### Density of states near the Fermi level, volume per atom and minimum optical phonon frequency of crystals that contain bismuth

Calculated values (r2SCAN, VASP) of the density of states near the Fermi level, volume per atom and minimum optical phonon frequency are listed for 9 crystals that contain bismuth. No calculation is needed for the mean atomic mass, which follows from the formula.

| crystal | structure | DOS within 0.2 eV of the Fermi level (states/eV per atom) | mean atomic mass (u) | volume per atom (Å³) | min. optical phonon at Γ (cm⁻¹) |
|---|---|---|---|---|---|
| FeRu2Bi | Heusler | 0.47 | 116.74 | 15.82 | 172.73 |
| Mg2Bi | antifluorite | 0.68 | 85.86 | 29.46 | 145.57 |
| PdBi | NiAs type | 0.43 | 157.70 | 22.66 | 88.00 |
| Ca6PbBiN2 | Fm-3m | 0.44 | 68.47 | 23.54 | 72.33 |
| Mg2CdBi2 | P-3m1 | 0.18 | 115.80 | 28.73 | 48.37 |
| Ga4BiAs3 | Pmm2 | 0.01 | 89.08 | 24.83 | 46.36 |
| AlGaBi2 | R3m | 0.02 | 128.67 | 32.13 | 35.82 |
| Al4Bi2SbP | P3m1 | 0.02 | 84.83 | 28.46 | 32.21 |
| GaInBi2 | P3m1 | 0.06 | 150.63 | 35.42 | 20.54 |

Minimum optical phonon frequency: maximum 172.73 cm⁻¹ (FeRu2Bi), minimum 20.54 cm⁻¹ (GaInBi2). Crystals with a higher density of states near the Fermi level mostly have a higher minimum optical phonon frequency as well. An exception: the density of states near the Fermi level of GaInBi2 is higher than that of Ga4BiAs3 (0.06 states/eV per atom against 0.01 states/eV per atom), but its minimum optical phonon frequency is lower (20.54 cm⁻¹ against 46.36 cm⁻¹). Of the crystals, 3 contain gallium. Their mean minimum optical phonon frequency is 34.24 cm⁻¹, against 93.20 cm⁻¹ for the others.